# Calculated formation energy, density, minimum direct gap and volume per atom of crystals that contain tellurium

The table below lists the calculated formation energy, density, minimum direct gap and volume per atom of 7 crystals that contain tellurium, obtained with r2SCAN+D3(BJ) in GPAW.

```
crystal	structure	formation energy (eV/atom)	density (g/cm³)	minimum direct gap (eV)	volume per atom (Å³)
Hg2TeO3	Pma2	-0.73	8.1	2.66	19.7
PtSnTe2S2	P2/m	-0.43	6.8	0.47	25.6
Ga4TeSe3	P2/m	-0.61	5.1	1.11	26.0
CdTe	P3_121	-0.44	6.5	0.83	30.6
ZnSnTeSe	P-6m2	-0.23	4.8	0.74	34.1
GaIn3Te4	P3m1	-0.43	5.6	0.60	34.3
CdTe	zinc blende	-0.52	5.8	1.24	34.3
```

- Of all entries, ZnSnTeSe shows the highest formation energy (-0.23 eV/atom), while Hg2TeO3 shows the lowest (-0.73 eV/atom).
- Next, set minimum direct gap against formation energy. On the whole, the crystals with a larger minimum direct gap are those with a lower formation energy.
- Compare ZnSnTeSe with PtSnTe2S2. With 0.74 eV against 0.47 eV, ZnSnTeSe has the larger minimum direct gap, and still its formation energy is higher: -0.23 eV/atom against -0.43 eV/atom.